**Computed outward shift of the neighbours, defect formation energy and gap between filled and empty levels of point defects in crystals that contain oxygen**

All values in the following table come from PBE+D3 calculations in CP2K and give the outward shift of the neighbours, defect formation energy and gap between filled and empty levels of 9 point defects in crystals that contain oxygen.

```
crystal,crystal structure,defect,mean outward shift of neighbours (Å),defect formation energy (eV),gap between filled and empty levels (eV)
SiGeO4,Pc,"O vacancy (site 1 of 4), cell of 23 atoms",-0.3,3.6,4.350
Si2SnO6,C2,"O vacancy (site 2 of 3), cell of 35 atoms",-0.2,5.1,2.960
SiGeSn2O8,C2/m,"Si-on-Sn antisite, cell of 36 atoms",-0.2,-2.9,0.807
SnO2,P4_2/mnm,"O vacancy, cell of 23 atoms",0.0,1.5,0.836
GeO2,P4_2/mnm,"O vacancy, cell of 23 atoms",0.0,4.3,1.120
MgZn3O4,Pm-3m,"Mg-on-Zn antisite, cell of 32 atoms",0.0,-2.7,1.128
La2SO2,P-3m1,"S vacancy, cell of 29 atoms",0.0,5.1,0.372
SnO,–,"Sn vacancy, sheet, cell of 35 atoms",0.3,1.2,0.000
TeO2,P4_32_12,"Te vacancy, cell of 23 atoms",0.5,6.4,0.484
```

- Of all the crystals in the table, the O vacancy in SiGeO4 has the largest gap between filled and empty levels at 4.350 eV, while the Sn vacancy in SnO has the smallest at 0.000 eV.
- As a rule of thumb for this table, a larger outward shift of the neighbours goes along with a smaller gap between filled and empty levels, though not in every case.
- The Mg-on-Zn antisite in MgZn3O4 and the Si-on-Sn antisite in SiGeSn2O8 break the pattern: the Mg-on-Zn antisite in MgZn3O4 has the larger outward shift of the neighbours of the two (0.0 Å versus −0.2 Å), and still its gap between filled and empty levels (1.128 eV) is larger than that of the Si-on-Sn antisite in SiGeSn2O8 (0.807 eV).

We consider only neutral defects, with energies taken for atoms exchanged with the pure elements.